### Calculated band gap, work function and mean nearest-neighbour distance of films that contain magnesium

The table lists the calculated band gap, work function and mean nearest-neighbour distance of 9 films that contain magnesium. All values were obtained with PBE in the unnamed plane-wave code.

| crystal | crystal structure | film | band gap (eV) | work function (eV) | mean nearest-neighbour distance (Å) |
|---|---|---|---|---|---|
| MgAlAu2(10-10) | P6_3/mmc | 7.6 Å | 0.000 | 4.336 | 2.649 |
| MgIn3Cd2(10-10) | – | 10 Å, Cd at the surface | 0.000 | 3.846 | 3.076 |
| MgZnO2(100) | Cmmm | 15.7 Å | 0.000 | 5.890 | 1.943 |
| MgCuO3(0001) | R-3 | 4.6 Å | 0.000 | 4.442 | 1.932 |
| MgZr3Hf2(11-20) | – | 10 Å, Mg at the surface | 0.000 | 3.282 | 3.083 |
| Li2Mg(100) | Cmcm | 4.9 Å | 0.000 | 2.757 | 3.007 |
| Mg2CdO3(10-10) | P-3m1 | 10.8 Å | 0.000 | 3.747 | 2.043 |
| MgHgS2(110) | P4/mmm | 10.9 Å | 0.000 | 4.972 | 2.637 |
| MgTiTlAg(110) | F-43m | 7.2 Å | 0.000 | 4.108 | 2.853 |

- Crystals with a larger mean nearest-neighbour distance tend to have a smaller work function.
- MgAlAu2(10-10) and Mg2CdO3(10-10) depart from this tendency. The mean nearest-neighbour distance of MgAlAu2(10-10) is larger (2.649 Å against 2.043 Å), but its work function is larger (4.336 eV against 3.747 eV).
- A similar mean nearest-neighbour distance does not imply a similar work function: MgZnO2(100) has 1.943 Å and 5.890 eV, MgCuO3(0001) has 1.932 Å and 4.442 eV.